### Mean nearest-neighbour distance and shear modulus of crystals of space group Cm

For 8 crystals of space group Cm, mean nearest-neighbour distance and shear modulus were calculated with SevenNet-0, using SevenNet. The results are collected below.

```
crystal         mean nearest-neighbour distance (Å)  shear modulus (GPa)
Ga2InSb3                                     2.7275                13.51
NaCo5O3F5                                    1.9960                20.90
MgCd4O5                                      2.1354                22.93
AlGa4P4N                                     2.2338                29.44
Zn3Ga2GeO8                                   1.9487                47.89
ScGa2InO6                                    1.9149                53.72
Mg3Sc2Al3InO12                               1.9507                64.18
AlGa9In2N12                                  1.9648                81.11
```

Crystals with higher shear moduli mostly have smaller mean nearest-neighbour distances. AlGa4P4N and NaCo5O3F5 go against this. AlGa4P4N has the higher shear modulus (29.44 GPa against 20.90 GPa), yet its mean nearest-neighbour distance, 2.2338 Å, is larger than that of NaCo5O3F5, 1.9960 Å. At 2.7275 Å, the mean nearest-neighbour distance of Ga2InSb3 is the largest in the table. At 1.9149 Å, that of ScGa2InO6 is the smallest.